Calculated substitution energy, change in volume per atom and distance to the site's neighbours for point defects in crystals that contain sulfur

The values in the following table are the substitution energy, change in volume per atom and distance to the site's neighbours of 13 point defects in crystals that contain sulfur. I obtained them from PET-MAD-S 1.6+D3(BJ) calculations carried out in UPET.

| crystal | crystal structure | defect | substitution energy (eV) | change in volume (%) | mean distance to neighbours (Å) |
|---|---|---|---|---|---|
| HfSnS4 | P2/m | Nb-doped, +1.5% biaxial strain in the (100) plane, cell of 24 atoms | 1.9 | -0.7 | 2.486 |
| Mo4Se5S3 | P3m1 | Sb-doped, cell of 36 atoms | 1.9 | 2.4 | 2.760 |
| Mg2SO | P4/mmm | N-doped, +0.5% biaxial strain in the (001) plane, cell of 32 atoms | 1.9 | -1.6 | 2.147 |
| Ta2S5 | Pmmn | W-doped, cell of 28 atoms | 1.8 | -1.3 | 2.320 |
| WMoS4 | R3m | P-doped, +1% biaxial strain in the (0001) plane, cell of 24 atoms | 1.6 | 0.0 | 2.425 |
| WMoTeS3 | P3m1 | P-doped, cell of 24 atoms | 1.4 | -0.4 | 2.436 |
| Sn3Se4S2 | P3m1 | Bi-doped, cell of 36 atoms | 1.1 | 0.6 | 2.783 |
| PtSnSe2S2 | Pm | Sb-doped, cell of 24 atoms | 0.8 | 0.0 | 2.713 |
| Mo2TeSe2S | P3m1 | Sb-doped, +1.6% biaxial strain in the (0001) plane, cell of 24 atoms | 0.6 | 0.9 | 2.780 |
| Cd6Se5S | P3m1 | Te-doped, cell of 36 atoms | 0.5 | 1.1 | 2.775 |
| Cd5HgS6 | Pm | In-doped, cell of 24 atoms | 0.3 | 0.1 | 2.495 |
| TiS3 | P2_1/m | Zr-doped, cell of 32 atoms | -1.0 | 1.8 | 2.612 |
| Al2CS | R3m | N-doped, cell of 28 atoms | -2.3 | -1.2 | 1.986 |

I find the largest change in volume per atom for Sb-doped Mo4Se5S3 and the smallest for N-doped Mg2SO, at 2.4 % and -1.6 % respectively. On the whole, the distance to the site's neighbours is larger where the change in volume per atom is larger. The distance to the site's neighbours of Sb-doped Mo4Se5S3 is smaller than that of Bi-doped Sn3Se4S2 (2.760 Å against 2.783 Å), even though Sb-doped Mo4Se5S3 has the larger change in volume per atom (2.4 % against 0.6 %). The defects are neutral, and their energies are for atoms exchanged with the pure elements.